**Table of longitudinal speed of sound and elastic constant C11 for crystals that contain boron**

This table covers 19 crystals that contain boron. For each crystal it gives the longitudinal speed of sound and elastic constant C11. The values come from calculations with MACE-MPA-0, run in MACE. Whether each of these crystals can be made is not shown by these calculations. Some have so far existed only on paper.

```
crystal   structure  longitudinal speed of sound (km/s)  C11 (GPa)
NbVBC           R3m                                 8.8     472.64
InBSb2         P3m1                                 3.5      58.52
GaBO3          R-3c                                 8.1     392.35
Hf2BO          R-3m                                 4.7     271.18
In3BN4        P-43m                                 6.1     224.19
CoMoB         P-62m                                 7.6     495.42
VPbB2O6         R-3                                 5.3     221.41
Al5BAs6        P3m1                                 5.7     122.48
TaB2       P6_3/mmc                                 7.5     607.00
Ga2Ni6B       P-62m                                 5.6     257.99
GaB2PN2       I-4m2                                 8.2     312.49
BPS4            I-4                                 5.2      67.66
TaNbB2         R-3m                                 7.4     526.47
Cr2AlB     P6_3/mmc                                 8.1     316.27
VBO3           R-3c                                 8.7     345.23
Sc3InB        Pm-3m                                 5.6     151.38
AlInB2N4      P-4m2                                 8.6     438.19
InBSbN          R3m                                 3.9      88.77
GaB3Sb4       P-43m                                 4.9     126.19
```

The highest longitudinal speed of sound belongs to NbVBC. The lowest longitudinal speed of sound belongs to InBSb2. Where the elastic constant C11 is higher, the longitudinal speed of sound is usually higher too. Hf2BO and Al5BAs6 form an exception. Hf2BO has the higher elastic constant C11 of the two, with 271.18 GPa against 122.48 GPa. Its longitudinal speed of sound, however, is lower, with 4.7 km/s against 5.7 km/s.